## Onset of strong absorption, minimum direct gap and extinction coefficient at 193 nm of crystals that contain lithium

For 7 crystals that contain lithium, the onset of strong absorption, minimum direct gap and extinction coefficient at 193 nm were calculated with HSE06 using VASP, and the results are collected in the table below.

```json
[
  {"crystal": "Li3BiO4", "structure": "I-43m", "onset of absorption above 10 per μm (eV)": 3.564, "minimum direct gap (eV)": 2.923, "extinction coefficient at 193 nm": 0.434},
  {"crystal": "Li2AlGaSe4", "structure": "I-4", "onset of absorption above 10 per μm (eV)": 4.182, "minimum direct gap (eV)": 3.625, "extinction coefficient at 193 nm": 1.472},
  {"crystal": "LiVO3", "structure": "R-3", "onset of absorption above 10 per μm (eV)": 4.402, "minimum direct gap (eV)": 4.191, "extinction coefficient at 193 nm": 0.942},
  {"crystal": "LiNbO3", "structure": "P4mm", "onset of absorption above 10 per μm (eV)": 5.311, "minimum direct gap (eV)": 4.205, "extinction coefficient at 193 nm": 0.613},
  {"crystal": "Li3NbO4", "structure": "I-43m", "onset of absorption above 10 per μm (eV)": 6.160, "minimum direct gap (eV)": 5.653, "extinction coefficient at 193 nm": 0.383},
  {"crystal": "LiO", "structure": "P4_2/mnm", "onset of absorption above 10 per μm (eV)": 6.257, "minimum direct gap (eV)": 5.906, "extinction coefficient at 193 nm": 0.218},
  {"crystal": "Li3TaO4", "structure": "I-43m", "onset of absorption above 10 per μm (eV)": 6.823, "minimum direct gap (eV)": 6.077, "extinction coefficient at 193 nm": 0.055}
]
```

Of the crystals listed, Li3TaO4 has the largest minimum direct gap, at 6.077 eV, and Li3BiO4 the smallest minimum direct gap, at 2.923 eV. Without exception, a crystal with a greater onset of strong absorption than another also has a greater minimum direct gap in this set, so the two rankings coincide.